**Results for gallium-doped crystals: substitution energy and density of states near the Fermi level**

For 8 gallium-doped crystals, the table gives the substitution energy and density of states near the Fermi level. These are calculated values, obtained with PBEsol in GPAW 26.7.0.

<table>
<tr><th>crystal</th><th>crystal structure</th><th>defect</th><th>substitution energy (eV)</th><th>DOS within 0.4 eV of the Fermi level (states/eV per atom)</th></tr>
<tr><td>ZrCo2Si2</td><td>I4/mmm</td><td>Ga-doped, cell of 25 atoms</td><td>1.4</td><td>0.58</td></tr>
<tr><td>Cr3Si</td><td>Pm-3n</td><td>Ga-doped, cell of 32 atoms</td><td>1.3</td><td>0.68</td></tr>
<tr><td>Zr2Si</td><td>I4/mcm</td><td>Ga-doped, cell of 24 atoms</td><td>1.0</td><td>0.62</td></tr>
<tr><td>Si4GeC3</td><td>P-43m</td><td>Ga-doped, cell of 32 atoms</td><td>0.9</td><td>0.18</td></tr>
<tr><td>Nb3Al5</td><td>Pmmm</td><td>Ga-doped, cell of 32 atoms</td><td>0.1</td><td>0.52</td></tr>
<tr><td>Ta3Al5</td><td>P4/mmm</td><td>Ga-doped, cell of 32 atoms</td><td>0.1</td><td>0.44</td></tr>
<tr><td>TaNbAl6</td><td>C2/m</td><td>Ga-doped, cell of 24 atoms</td><td>0.0</td><td>0.17</td></tr>
<tr><td>Ti2Zn3Ge3</td><td>C2/m</td><td>Ga-doped, cell of 24 atoms</td><td>-0.3</td><td>0.36</td></tr>
</table>

The substitution energy and the density of states near the Fermi level tend to move in the same direction here, so crystals with a higher substitution energy generally have a higher density of states near the Fermi level. One exception is Ga-doped Si4GeC3, with a substitution energy of 0.9 eV and a density of states near the Fermi level of 0.18 states/eV per atom, compared with Ga-doped Nb3Al5, with a substitution energy of 0.1 eV and a density of states near the Fermi level of 0.52 states/eV per atom. Its substitution energy is higher, but its density of states near the Fermi level is lower.

The defect energies are for neutral defects, with atoms exchanged with the pure elements.